# A table of in-plane Young's modulus and mean nearest-neighbour distance for single layers that contain bromine

Below are the in-plane Young's modulus and mean nearest-neighbour distance of 8 single layers that contain bromine. All values were calculated with MACE-MPA-0 in MACE 0.3.16.

<table>
<tr><th>crystal</th><th>in-plane Young's modulus (N/m)</th><th>mean nearest-neighbour distance (Å)</th></tr>
<tr><td>NiBr2</td><td>41</td><td>2.56</td></tr>
<tr><td>InBiPBr</td><td>23</td><td>2.86</td></tr>
<tr><td>CoBr2</td><td>37</td><td>2.61</td></tr>
<tr><td>MnBr2</td><td>25</td><td>2.72</td></tr>
<tr><td>ZnBr2</td><td>18</td><td>2.66</td></tr>
<tr><td>CrGaS2Br2</td><td>57</td><td>2.46</td></tr>
<tr><td>PdBr2</td><td>27</td><td>2.67</td></tr>
<tr><td>FeBr2</td><td>28</td><td>2.64</td></tr>
</table>

As a tendency, the mean nearest-neighbour distance decreases as the in-plane Young's modulus increases, so crystals with a higher in-plane Young's modulus mostly show a smaller mean nearest-neighbour distance. The tendency does not hold for MnBr2 and ZnBr2. Although the in-plane Young's modulus of MnBr2 is higher (25 N/m against 18 N/m), its mean nearest-neighbour distance is larger (2.72 Å against 2.66 Å). The mean nearest-neighbour distance of InBiPBr, 2.86 Å, is the largest value in the table, and that of CrGaS2Br2, 2.46 Å, is the smallest.